### Computed values of maximum shift of a host atom and outward shift of the neighbours for point defects in crystals that contain phosphorus

The table below lists the maximum shift of a host atom and outward shift of the neighbours of 10 point defects in crystals that contain phosphorus, all calculated with SevenNet-0 in SevenNet.

| crystal | crystal structure | defect | max. shift of a host atom (Å) | mean outward shift of neighbours (Å) |
|---|---|---|---|---|
| Al2In4Sb3P3 | P3m1 | Sb vacancy (next to 3 Al and 1 In), cell of 35 atoms | 0.59 | -0.55 |
| Al2Ga2As3P | Pm | Al vacancy (next to 4 As), cell of 31 atoms | 0.31 | -0.30 |
| GaP | R-3m | P vacancy, cell of 27 atoms | 0.34 | -0.25 |
| GeP | – | Ge vacancy (site 2 of 3), sheet, cell of 35 atoms | 0.55 | -0.15 |
| AlInAsP | P3m1 | P-on-Al antisite, cell of 36 atoms | 0.05 | -0.05 |
| FeNiP | P-62m | Fe-on-Ni antisite, cell of 27 atoms | 0.12 | -0.04 |
| Nb2AsP | Imm2 | As vacancy, +2% biaxial strain in the (001) plane, cell of 35 atoms | 0.08 | -0.03 |
| TaNbAsP | Imm2 | P vacancy, cell of 35 atoms | 0.07 | -0.02 |
| Al3As2P | I-4m2 | As-on-Al antisite (next to 4 As), cell of 30 atoms | 0.05 | 0.05 |
| GaIn3SbP3 | Pm | Sb-on-In antisite (next to 3 P and 1 Sb), cell of 32 atoms | 0.14 | 0.06 |

Taking the mean maximum shift of a host atom of the 5 crystals that contain arsenic gives 0.11 Å, and the same mean for all the others gives 0.35 Å. If you sort the table by maximum shift of a host atom, you will find that a larger maximum shift of a host atom generally means a smaller outward shift of the neighbours. Look at the Sb-on-In antisite in GaIn3SbP3 and the P-on-Al antisite in AlInAsP to see that the rule is not strict: the Sb-on-In antisite in GaIn3SbP3 has a larger maximum shift of a host atom (0.14 Å against 0.05 Å), but a larger outward shift of the neighbours (0.06 Å against -0.05 Å).